Table of formation energy, net spin moment per atom and mean nearest-neighbour distance, crystals of three elements

Calculations with PBE in GPAW 26.7.0 were carried out for 10 crystals of three elements. The table gives the resulting formation energy, net spin moment per atom and mean nearest-neighbour distance.

```
crystal            formation energy (eV/atom)  net moment per atom (μB)  mean nearest-neighbour distance (Å)
Fe5GeB2 (I4/mcm)                       -0.228                     1.154                                 2.12
Cr2HgS4 (spinel)                       -0.602                     0.856                                 2.44
AlCo2Ni (P-6m2)                        -0.054                     0.873                                 2.48
MnCo2Ni (I4/mmm)                        0.075                     1.658                                 2.50
AlGa2Fe9 (I4/mmm)                      -0.123                     1.584                                 2.50
Co2IrRu (P4/mmm)                        0.092                     0.489                                 2.59
CoNiPt2 (Pmmm)                         -0.092                     0.837                                 2.65
SrTi2Si2 (P-3m1)                       -0.208                     0.376                                 2.72
Mn2BiCl (P-6m2)                         0.155                     0.000                                 2.84
VAuTe2 (P-3m1)                         -0.098                     0.000                                 2.85
```

There is a general tendency for the net spin moment per atom to be smaller in crystals whose mean nearest-neighbour distance is larger. MnCo2Ni and Cr2HgS4 run against this tendency. MnCo2Ni has the larger mean nearest-neighbour distance of the two (2.50 Å against 2.44 Å), yet its net spin moment per atom is larger (1.658 μB against 0.856 μB). With values of 2.48 Å and 2.50 Å, AlCo2Ni and MnCo2Ni hardly differ in mean nearest-neighbour distance. Their net spin moment per atom, however, is 0.873 μB and 1.658 μB respectively. The largest mean nearest-neighbour distance in the table belongs to VAuTe2, at 2.85 Å. The smallest belongs to Fe5GeB2, at 2.12 Å.